A data brief on point defects in crystals that contain nitrogen: density of states near the Fermi level, distance to the site's neighbours, change in volume per atom and substitution energy

Listed here are 6 point defects in crystals that contain nitrogen together with their density of states near the Fermi level, distance to the site's neighbours, change in volume per atom and substitution energy. The values come from LDA calculations run in Quantum ESPRESSO.

| crystal | crystal structure | defect | DOS within 0.4 eV of the Fermi level (states/eV per atom) | mean distance to neighbours (Å) | change in volume (%) | substitution energy (eV) |
|---|---|---|---|---|---|---|
| LaNiBN | P4/nmm | Zn-doped, cell of 32 atoms | 0.407 | 2.170 | 1.08 | 1.2 |
| ZrHfCN | R3m | S-doped, cell of 28 atoms | 0.240 | 2.452 | 2.59 | -0.2 |
| ZrTiN2 | R-3m | Nb-doped, cell of 28 atoms | 0.383 | 2.223 | -0.87 | 1.3 |
| HfN | rock salt | Mo-doped, cell of 32 atoms | 0.284 | 2.252 | -0.78 | 3.0 |
| HfNbCN | R3m | Mo-doped, cell of 28 atoms | 0.325 | 2.222 | -0.91 | 2.7 |
| KWN2F | P4/mmm | O-doped, cell of 30 atoms | 0.266 | 1.881 | -0.23 | -0.9 |

The change in volume per atom ranges from -0.91 % for Mo-doped HfNbCN to 2.59 % for S-doped ZrHfCN. On the whole, the change in volume per atom and the substitution energy move in opposite directions: a larger change in volume per atom mostly goes with a lower substitution energy. One exception is Zn-doped LaNiBN. Its change in volume per atom of 1.08 % is larger than the -0.23 % of O-doped KWN2F, but its substitution energy, 1.2 eV, is higher than that of O-doped KWN2F, -0.9 eV.

The defects are neutral, and their energies are for atoms exchanged with the pure elements.